Computed formation energy and density of states near the Fermi level of crystals that contain nickel

For 12 crystals that contain nickel we calculated the formation energy and density of states near the Fermi level with r2SCAN in the unnamed code, and the table collects the results.

```json
[
  {"crystal": "Al2NiPt (Heusler)", "formation energy (eV/atom)": -0.858, "DOS within 0.2 eV of the Fermi level (states/eV per atom)": 0.4},
  {"crystal": "Ni3SnPbS2 (R-3m)", "formation energy (eV/atom)": -0.386, "DOS within 0.2 eV of the Fermi level (states/eV per atom)": 0.5},
  {"crystal": "Ni2Pd2SiGe3 (Pm)", "formation energy (eV/atom)": -0.359, "DOS within 0.2 eV of the Fermi level (states/eV per atom)": 0.3},
  {"crystal": "In4NiPd (P4/mmm)", "formation energy (eV/atom)": -0.329, "DOS within 0.2 eV of the Fermi level (states/eV per atom)": 0.4},
  {"crystal": "Ni2PBr (P-6m2)", "formation energy (eV/atom)": -0.235, "DOS within 0.2 eV of the Fermi level (states/eV per atom)": 0.9},
  {"crystal": "NiCu3Se2S2 (Cmm2)", "formation energy (eV/atom)": -0.221, "DOS within 0.2 eV of the Fermi level (states/eV per atom)": 0.7},
  {"crystal": "MnNi4Pd2Pt (P4mm)", "formation energy (eV/atom)": -0.124, "DOS within 0.2 eV of the Fermi level (states/eV per atom)": 1.0},
  {"crystal": "Ni2Cu5 (C2/m)", "formation energy (eV/atom)": 0.032, "DOS within 0.2 eV of the Fermi level (states/eV per atom)": 0.5},
  {"crystal": "Ni2Ir7 (P-31m)", "formation energy (eV/atom)": 0.052, "DOS within 0.2 eV of the Fermi level (states/eV per atom)": 1.2},
  {"crystal": "NiI (rock salt)", "formation energy (eV/atom)": 0.181, "DOS within 0.2 eV of the Fermi level (states/eV per atom)": 0.8},
  {"crystal": "NiMo (CsCl type)", "formation energy (eV/atom)": 0.347, "DOS within 0.2 eV of the Fermi level (states/eV per atom)": 1.4},
  {"crystal": "NiAgIr2 (P4/mmm)", "formation energy (eV/atom)": 0.452, "DOS within 0.2 eV of the Fermi level (states/eV per atom)": 1.4}
]
```

If you scan the formation energy column, the top value belongs to NiAgIr2 with 0.452 eV/atom and the bottom value to Al2NiPt with -0.858 eV/atom. Roughly speaking, the crystals that have the higher density of states near the Fermi level are also the ones with the higher formation energy, though there are exceptions.

Not every pair fits. For Ni2PBr the density of states near the Fermi level is 0.9 states/eV per atom and for Ni2Cu5 it is 0.5 states/eV per atom, so Ni2PBr is ahead there. Its formation energy, however, is lower: -0.235 eV/atom for Ni2PBr, 0.032 eV/atom for Ni2Cu5. There is a further exception when you compare Ni3SnPbS2 with In4NiPd. The density of states near the Fermi level of Ni3SnPbS2 is higher (0.5 states/eV per atom versus 0.4 states/eV per atom). Its formation energy is nevertheless lower, -0.386 eV/atom against -0.329 eV/atom for In4NiPd.